Computed volume per atom and density of crystals of three elements

This table gives calculated values of the volume per atom and density for 15 crystals of three elements. The calculations used GFN1-xTB and were carried out in tblite 0.8.0. The mean atomic mass given in the table is not a result of the calculations. It follows directly from the chemical formula.

\begin{tabular}{lrrr}
\hline
crystal & volume per atom (Å³) & density (g/cm³) & mean atomic mass (u) \\
\hline
Ti3MoN4 (Pmmm) & 9.145 & 6.71 & 36.9 \\
In4SbAs3 (P3m1) & 29.649 & 5.64 & 100.7 \\
TiGa2O5 (C2/c) & 9.986 & 5.56 & 33.4 \\
AlB3P4 (Cm) & 14.254 & 2.67 & 22.9 \\
ZrTi7S8 (P-6m2) & 16.116 & 4.40 & 42.7 \\
NbSi4C5 (P3m1) & 11.802 & 3.73 & 26.5 \\
GaB5P6 (Cm) & 13.639 & 3.14 & 25.8 \\
GaAl3As4 (R3m) & 22.257 & 4.20 & 56.3 \\
AlGa5As6 (P3m1) & 23.675 & 4.82 & 68.8 \\
B4As3N (R3m) & 11.442 & 5.12 & 35.3 \\
Ti5CN4 (I4/m) & 9.341 & 5.46 & 30.7 \\
Al5GaP6 (P3m1) & 21.610 & 2.50 & 32.5 \\
Ag5I4F (I4/mmm) & 28.067 & 6.31 & 106.6 \\
Al2InP3 (Pmm2) & 23.018 & 3.15 & 43.6 \\
In5As2P3 (R3m) & 27.123 & 5.00 & 81.7 \\
\hline
\end{tabular}

The mean atomic mass and the volume per atom vary largely in the same direction: a higher mean atomic mass usually coincides with a larger volume per atom. A counterexample is provided by Ti3MoN4 and AlB3P4. With a mean atomic mass of 36.9 u, Ti3MoN4 exceeds the 22.9 u of AlB3P4 in this respect, yet its volume per atom is smaller: 9.145 Å³, as opposed to 14.254 Å³ for AlB3P4. The values of the volume per atom span the interval between 9.145 Å³, found for Ti3MoN4, and 29.649 Å³, found for In4SbAs3.